Calculations with r2SCAN+rVV10, carried out in VASP 6.6.1, give the effective hole mass and band gap of the 9 crystals of space group C2/m that contain selenium listed below. Structural relaxation had already been done with r2SCAN+D3(BJ), and the calculations use those structures. Derived from the formula alone, the mean atomic mass is not a calculated result.

| crystal | hole mass (mₑ) | mean atomic mass (u) | band gap (eV) |
|---|---|---|---|
| Sc6Te7Se2 | 0.31 | 88.06 | 0.95 |
| ZrSeS | 0.45 | 67.42 | 0.73 |
| Ga2SeS | 0.38 | 62.62 | 1.65 |
| Bi6Te7Se2 | 0.20 | 153.67 | 0.73 |
| ZrHf3Se8 | 0.54 | 104.87 | 0.73 |
| ZrHfSe4 | 0.32 | 97.60 | 0.67 |
| MoSeS | 0.83 | 68.99 | 0.96 |
| SnSeS | 0.49 | 76.58 | 1.12 |
| ZrHf4Se10 | 0.54 | 106.33 | 0.72 |

Where the mean atomic mass is higher, the band gap is mostly smaller. Compared with ZrHfSe4, Bi6Te7Se2 has the higher mean atomic mass (153.67 u against 97.60 u). Even so, its band gap is larger: 0.73 eV against 0.67 eV.